Calculated mean nearest-neighbour distance, Young's modulus and bulk modulus of crystals that contain silicon

We calculated the mean nearest-neighbour distance, Young's modulus and bulk modulus of 6 crystals that contain silicon with SevenNet-l3i5+D3(BJ). The calculations used SevenNet. The table gives the results.

| crystal | structure | mean nearest-neighbour distance (Å) | Young's modulus (GPa) | bulk modulus (GPa) |
|---|---|---|---|---|
| Ga2SiO5 | Pnnm | 1.74 | 166 | 128.22 |
| Si3Ge2SnN8 | Pm | 1.79 | 186 | 135.92 |
| Co4SiGe3 | R3 | 2.34 | 184 | 197.24 |
| BaZrSi2O7 | Imma | 1.91 | 250 | 219.00 |
| Hf2SiGeO8 | I-4m2 | 1.76 | 247 | 220.56 |
| Si2GeSnO8 | Cmm2 | 1.82 | 348 | 231.76 |

The bulk modulus ranges from 128.22 GPa for Ga2SiO5 to 231.76 GPa for Si2GeSnO8. A trend links the two properties. When the Young's modulus is higher, the bulk modulus is usually higher as well. Compare Si3Ge2SnN8 with Co4SiGe3. The Young's modulus of Si3Ge2SnN8 is higher, at 186 GPa against 184 GPa. But its bulk modulus is lower, at 135.92 GPa against 197.24 GPa. Si3Ge2SnN8 and Co4SiGe3 have nearly the same Young's modulus, 186 GPa and 184 GPa. Their bulk moduli differ clearly: 135.92 GPa and 197.24 GPa.